### Comparing volume per atom, density and effective electron mass across crystals that contain aluminium

The following table covers 17 crystals that contain aluminium. It shows their calculated volume per atom, density and effective electron mass, obtained with rSCAN in GPAW. The mean atomic mass follows from the formula alone. No calculation of the crystal is needed for it.

```
crystal	volume per atom (Å³)	density (g/cm³)	mean atomic mass (u)	electron mass (mₑ)
LuAl2GaO6 (Cm)	11.2	5.9	39.5	0.37
AlGaCu2O4 (P-3m1)	10.5	5.7	36.0	0.55
AlGa2BN4 (Pm)	9.8	4.9	29.2	0.35
GaAlN2 (P-6m2)	10.5	4.9	31.2	0.23
AlGa2SbAs2 (I-4m2)	24.8	4.9	73.0	0.07
AlGa2As3 (I-4m2)	22.9	4.7	65.2	0.08
Al2InSbAs2 (I-4m2)	26.7	4.6	73.4	0.11
ScAl2GaO6 (Cm)	10.6	4.1	26.5	0.42
Al2SbAs (P-4m2)	26.0	4.0	62.7	0.18
Al2InSbP2 (I-4m2)	24.9	3.9	58.7	0.38
YAlAs2 (P3m1)	28.1	3.9	66.4	0.14
AlGaAsP (Pmm2)	21.7	3.9	50.7	0.33
AlGa2InP4 (Pm)	21.7	3.9	50.6	0.32
ScAlN2 (P-6m2)	11.6	3.6	25.0	0.58
Al4As3P (Amm2)	22.3	3.4	45.5	0.31
Al2AsP (R3m)	21.6	3.1	40.0	0.32
YAlP2 (P3m1)	25.5	2.9	44.5	0.57
```

For most crystals here, the mean atomic mass and the effective electron mass change in opposite directions. A higher mean atomic mass usually comes with a smaller effective electron mass. Not every pair fits. Compare Al2InSbP2 (mean atomic mass 58.7 u, effective electron mass 0.38 mₑ) with GaAlN2 (mean atomic mass 31.2 u, effective electron mass 0.23 mₑ). The mean atomic mass is higher for Al2InSbP2, and yet the effective electron mass is larger. The effective electron mass is largest for ScAlN2 (0.58 mₑ) and smallest for AlGa2SbAs2 (0.07 mₑ).